The table lists distance to the site's neighbours, change in volume per atom and density of states near the Fermi level for 12 indium-doped crystals. We compute all values with PBEsol in VASP 6.6.1.

| crystal | crystal structure | defect | mean distance to neighbours (Å) | change in volume (%) | DOS within 0.4 eV of the Fermi level (states/eV per atom) |
|---|---|---|---|---|---|
| Si3GeC2 | Cm | In-doped, cell of 24 atoms | 2.1642 | 3.46 | 0.12 |
| PtRhO4 | Cmmm | In-doped, cell of 24 atoms | 2.0783 | 2.92 | 0.50 |
| WMoN2 | P3m1 | In-doped, cell of 36 atoms | 2.3709 | 2.11 | 0.57 |
| ZrCuSi2 | P4/nmm | In-doped, cell of 32 atoms | 2.5908 | 1.86 | 0.39 |
| NbMoN2 | P-6m2 | In-doped, cell of 36 atoms | 2.2735 | 1.40 | 0.39 |
| Ta3Al5 | P4/mmm | In-doped, cell of 32 atoms | 2.8985 | 1.14 | 0.42 |
| Al10WMo | P312 | In-doped, cell of 48 atoms | 2.8457 | 1.07 | 0.20 |
| MgCd4O5 | C2/m | In-doped, cell of 30 atoms | 2.2217 | 0.69 | 0.04 |
| Ba5Al5Pb | P-6m2 | In-doped, cell of 33 atoms | 2.8258 | 0.67 | 0.51 |
| Li3Mg3Ag2 | Amm2 | In-doped, cell of 32 atoms | 2.9670 | 0.65 | 0.36 |
| TiNbAlC | P-6m2 | In-doped, +0.5% biaxial strain in the (0001) plane, cell of 32 atoms | 2.9827 | 0.55 | 0.35 |
| MgCu2 | R-3m | In-doped, −1.5% biaxial strain in the (111) plane, cell of 24 atoms | 2.9027 | −0.02 | 0.38 |

Among these crystals, In-doped TiNbAlC shows the largest distance to the site's neighbours (2.9827 Å), while In-doped PtRhO4 shows the smallest (2.0783 Å). The distance to the site's neighbours and the change in volume per atom tend to move in opposite directions: a larger distance to the site's neighbours usually comes with a smaller change in volume per atom. Compare In-doped ZrCuSi2 with In-doped MgCd4O5: the distance to the site's neighbours of In-doped ZrCuSi2 is larger (2.5908 Å against 2.2217 Å), and still its change in volume per atom is larger, at 1.86 % against 0.69 %. Mean distance to the site's neighbours: 2.8882 Å for the 4 crystals that contain aluminium, 2.4461 Å for all others.